The table lists the formation energy, maximum zone-centre phonon frequency without LO shift, minimum optical phonon frequency and mean nearest-neighbour distance of 11 crystals that contain tellurium, all calculated with MACE-MPA-0 in MACE.

```
crystal	structure	formation energy (eV/atom)	max. phonon at Γ, no LO shift (cm⁻¹)	min. optical phonon at Γ (cm⁻¹)	mean nearest-neighbour distance (Å)
PdTe2	CdI2 type	-0.3679	153.80	64.0	2.7391
Y2PTe2Se	P-3m1	-0.8398	202.53	57.9	2.8502
Mg3Te2S	P-3m1	-0.9617	267.03	56.9	2.8407
KTe2O6	Fd-3m	-1.3455	508.78	42.3	2.1323
Zn3CdTe2Se2	Pm	-0.5682	196.33	38.9	2.5714
HfSnTe4	I-4	-0.2978	165.70	33.8	2.7612
Na2MnSnTe4	Cm	-0.5032	167.88	33.4	2.9623
ZnSiTe3	R3c	0.0022	256.50	29.9	2.6606
Ge4Te2SeS	P2/m	-0.1393	176.23	-96.9	2.8336
Ge4TeSeS2	I-4m2	-0.1511	177.88	-112.5	2.7239
As2TeS2	I4_1md	0.1490	315.67	-144.4	2.3651
```

The formation energy ranges from -1.3455 eV/atom for KTe2O6 to 0.1490 eV/atom for As2TeS2. As a rule, though not without exceptions, a higher minimum optical phonon frequency goes with a lower formation energy in this table. The tendency does not hold for PdTe2 and KTe2O6. The minimum optical phonon frequency of PdTe2 is higher (64.0 cm⁻¹ against 42.3 cm⁻¹), but its formation energy is higher (-0.3679 eV/atom against -1.3455 eV/atom). Negative entries in the table denote imaginary phonon frequencies. Where they occur, the structure is not stable in the form given.